# Calculated minimum optical phonon frequency and lattice parameter a of crystals of space group I-42d

This table contains 8 crystals of space group I-42d. Their minimum optical phonon frequency and lattice parameter a were computed with r2SCAN in the unnamed code. No calculation is involved in the mean atomic mass, which is given by the formula of each crystal.

| crystal | min. optical phonon at Γ (cm⁻¹) | a (Å) | mean atomic mass (u) |
|---|---|---|---|
| ZnSnSb2 | 49.2 | 6.3113 | 106.9 |
| ZnSnAs2 | 65.9 | 5.8636 | 83.5 |
| ZnSnP2 | 86.2 | 5.6504 | 61.5 |
| ZnSnN2 | 141.4 | 4.7454 | 53.0 |
| SiSnP2 | 60.4 | 6.5557 | 52.2 |
| CuSiP2 | 108.6 | 5.2598 | 38.4 |
| SiS2 | 124.1 | 5.5541 | 30.7 |
| SiO2 | 142.2 | 4.9452 | 20.0 |

- Crystals with a larger lattice parameter a tend to have a lower minimum optical phonon frequency.
- The tendency is not followed by SiSnP2 and ZnSnSb2. Although the lattice parameter a of SiSnP2 is larger (6.5557 Å against 6.3113 Å), its minimum optical phonon frequency is higher than that of ZnSnSb2 (60.4 cm⁻¹ against 49.2 cm⁻¹).
- Values of minimum optical phonon frequency extend from 49.2 cm⁻¹, calculated for ZnSnSb2, up to 142.2 cm⁻¹, calculated for SiO2.